Crystals of four elements: minimum direct gap and effective electron mass

The table below lists minimum direct gap and effective electron mass for 15 crystals of four elements, calculated with RPBE in SIESTA 5.4.2. The structures used here come from earlier relaxations with PBE.

\begin{tabular}{lrr}
\hline
crystal & minimum direct gap (eV) & electron mass (mₑ) \\
\hline
HfTi2Ge3O9 (P4mm) & 2.45 & 1.26 \\
Sc2Al3BN6 (P3m1) & 2.28 & 0.69 \\
Sr2ZrSnO6 (I4/m) & 3.76 & 0.48 \\
SrSn2PbO6 (I-42m) & 1.62 & 0.45 \\
ScAl2GaO6 (R3) & 4.27 & 0.43 \\
Sr3Hf2SnO9 (P4/mmm) & 3.05 & 0.42 \\
HfSnPb2O6 (P4mm) & 2.59 & 0.36 \\
La2TaAlO7 (Cmmm) & 0.75 & 0.29 \\
K2Zn3P2Br2 (Ima2) & 2.55 & 0.29 \\
Ba2TiPbO6 (P4/mmm) & 0.81 & 0.27 \\
Y2Al3BN6 (P3m1) & 1.78 & 0.26 \\
InGaZnO4 (R3m) & 1.33 & 0.19 \\
Al2GaIn3N6 (P3m1) & 0.53 & 0.11 \\
Al2In4As3P3 (P3m1) & 0.62 & 0.06 \\
Ga2In3As2P3 (Imm2) & 0.39 & 0.04 \\
\hline
\end{tabular}

Crystals with a larger effective electron mass tend to have a larger minimum direct gap as well, though not in every case. HfTi2Ge3O9 and ScAl2GaO6 go against this tendency. HfTi2Ge3O9 has the larger effective electron mass (1.26 mₑ against 0.43 mₑ), yet its minimum direct gap is smaller (2.45 eV against 4.27 eV). The largest effective electron mass in the table belongs to HfTi2Ge3O9 (1.26 mₑ), the smallest to Ga2In3As2P3 (0.04 mₑ).